# A table of films that contain tin and their electron affinity and ionisation energy

GPAW was used to compute the electron affinity and ionisation energy of 10 films that contain tin with HSE06@PBE. The table collects the results. The structures themselves were not relaxed here. That was done before, with r2SCAN.

| crystal | crystal structure | film | electron affinity (eV) | ionisation energy (eV) |
|---|---|---|---|---|
| GeSnTeSe(11-20) | R3m | 10.5 Å | 4.005 | 4.87 |
| ZnSnO3(0001) | R-3 | 18.7 Å | 4.662 | 8.19 |
| SnSeS(110) | Imma | 10.6 Å | 5.017 | 6.38 |
| SrSnS2(010) | P2_1/c | 11.7 Å | 1.995 | 4.24 |
| SnC(110) | zinc blende | 7.2 Å, H-capped | 2.098 | 5.01 |
| YAuSn(110) | half-Heusler | 4.7 Å | 3.179 | 3.81 |
| SnO2(001) | Pbcn | 10.5 Å | 6.425 | 8.57 |
| SnSiO4(110) | C222_1 | 15.3 Å | 5.196 | 9.64 |
| Cs2SnCl6(110) | Fm-3m | 14.6 Å | 4.126 | 8.16 |
| HfSnO4(110) | I4_1md | 9.6 Å | 4.990 | 9.07 |

- SnO2(001) has the largest electron affinity in the table, at 6.425 eV. SrSnS2(010) has the smallest, at 1.995 eV.
- Sort the crystals by ionisation energy, and the electron affinity mostly climbs along with it.
- ZnSnO3(0001) and SnSeS(110) go against the trend. The ionisation energy is 8.19 eV for ZnSnO3(0001) and 6.38 eV for SnSeS(110). But the electron affinity is 4.662 eV for ZnSnO3(0001) and 5.017 eV for SnSeS(110), so it is smaller for ZnSnO3(0001).